## Data set of crystals of the CsCl type with Fermi velocity and density

Listed below are the Fermi velocity and density of 7 crystals of the CsCl type, as calculated with r2SCAN+D3(BJ)-ATM in the unnamed plane-wave code.

| crystal | mean Fermi velocity (×10⁵ m/s) | density (g/cm³) |
|---|---|---|
| ThSn | 3.699 | 10.098 |
| ThBi | 4.059 | 12.140 |
| LaMg | 3.665 | 4.399 |
| ThSb | 4.355 | 10.313 |
| ThAs | 4.866 | 10.607 |
| ThP | 5.230 | 9.818 |
| ZnAg | 15.290 | 9.385 |

Between Fermi velocity and density there is no evident trend across the listed crystals. In the series ThP 9.818 g/cm³, ThAs 10.607 g/cm³, ThSb 10.313 g/cm³, ThBi 12.140 g/cm³, only one element changes, moving down its group, and the density goes up at some steps and down at others.

Of all entries, ThBi has the highest density (12.140 g/cm³) and LaMg the lowest (4.399 g/cm³). A close match in Fermi velocity does not mean a close match in density. ThSn has 3.699 ×10⁵ m/s and LaMg 3.665 ×10⁵ m/s, yet the density is 10.098 g/cm³ for the one and 4.399 g/cm³ for the other.